The static permittivity and minimum direct gap of 11 crystals that contain lanthanum were calculated with PBE, using VASP, and are collected in the table.

| crystal | static relative permittivity | minimum direct gap (eV) |
|---|---|---|
| KLaTi2O6 (Pmm2) | 263 | 2.46 |
| CaLa2TiO6 (R-3) | 122 | 3.27 |
| La2MgTiO6 (R-3) | 78 | 3.27 |
| LaScBi2O6 (R3) | 43 | 3.13 |
| LaGa2BiO6 (R3) | 43 | 3.18 |
| La2ScAlO6 (R-3) | 39 | 4.33 |
| LaBiS3 (P3m1) | 36 | 1.64 |
| LaScO3 (P-3m1) | 35 | 3.02 |
| La2AlGaO6 (R-3) | 34 | 4.42 |
| LaAlO3 (R-3c) | 29 | 4.09 |
| La4S5O (Cm) | 20 | 2.40 |

The static permittivity ranges from 20 for La4S5O to 263 for KLaTi2O6. No clear link between the static permittivity and the minimum direct gap can be seen here. Crystals that contain titanium (3 of them) have an average static permittivity of 154, and the others one of 35.

Calculations of this sort leave open whether all these crystals can be made. Some have so far existed only on paper.